Calculated density and mean nearest-neighbour distance of crystals that contain molybdenum

We calculated the density and mean nearest-neighbour distance of 12 crystals that contain molybdenum with PBEsol, using GPAW. The results are given in the table. The mean atomic mass needs no calculation. It follows from the formula.

| crystal | mean atomic mass (u) | density (g/cm³) | mean nearest-neighbour distance (Å) |
|---|---|---|---|
| AuMo (CsCl type) | 146.46 | 14.9 | 2.77 |
| RuMo (P4/mmm) | 98.51 | 11.4 | 2.72 |
| PtMoS4 (Imma) | 69.88 | 5.9 | 2.40 |
| MoSiGe (P4/mmm) | 65.55 | 7.7 | 2.62 |
| AlMoGe (P3_212) | 65.19 | 7.3 | 2.61 |
| MoP (NiAs type) | 63.46 | 7.4 | 2.48 |
| Al4Ni2Mo3 (C222) | 57.02 | 6.8 | 2.54 |
| MoSnS5 (Pmn2_1) | 53.57 | 3.3 | 2.25 |
| Cu6MoSnS8 (Pm) | 53.28 | 4.8 | 2.27 |
| Al2WMoN4 (P3m1) | 48.72 | 7.3 | 1.90 |
| TiMoH (Amm2) | 48.27 | 7.1 | 1.91 |
| MoTe2O9 (P4/mmm) | 41.26 | 5.1 | 1.89 |

Of all entries, AuMo has the largest mean nearest-neighbour distance (2.77 Å). MoTe2O9 has the smallest (1.89 Å). The mean nearest-neighbour distance and the mean atomic mass tend to rise together. The tendency does not hold for AlMoGe and PtMoS4. Although the mean nearest-neighbour distance of AlMoGe is larger (2.61 Å against 2.40 Å), its mean atomic mass is lower (65.19 u against 69.88 u).